I ran PBE calculations in GPAW for 9 oxygen interstitials, and the table gives their defect formation energy and density of states near the Fermi level.

```
crystal,crystal structure,defect,defect formation energy (eV),DOS within 0.4 eV of the Fermi level (states/eV per atom)
BaSrAl7Ge,P4mm,"O interstitial, cell of 31 atoms",-3.9,0.310
Al3Cu2,P-3m1,"O interstitial, cell of 31 atoms",-2.4,0.254
In2Au,P4/nmm,"O interstitial, cell of 25 atoms",-1.7,0.370
Re2PbO6,R-3m,"O interstitial, cell of 28 atoms",-0.7,0.305
Hf2Al4C5,R-3m,"O interstitial, cell of 34 atoms",-0.6,0.142
MgFeO2,R-3m,"O interstitial, cell of 29 atoms",1.6,0.314
HfB2,P6/mmm,"O interstitial, cell of 25 atoms",2.4,0.142
TaC,I4/mmm,"O interstitial, −1.6% biaxial strain in the (001) plane, cell of 33 atoms",2.9,0.295
NbCrC2,R-3m,"O interstitial, cell of 29 atoms",3.0,0.522
```

The highest defect formation energy in the table belongs to the O interstitial in NbCrC2 (3.0 eV), the lowest to the O interstitial in BaSrAl7Ge (-3.9 eV). I see no clear connection between the defect formation energy and the density of states near the Fermi level of these crystals. Averaged over the 3 crystals that contain aluminium, the defect formation energy is -2.3 eV. For the rest it is 1.2 eV.

For the neutral defects listed, the energies are given for atoms exchanged with the pure elements.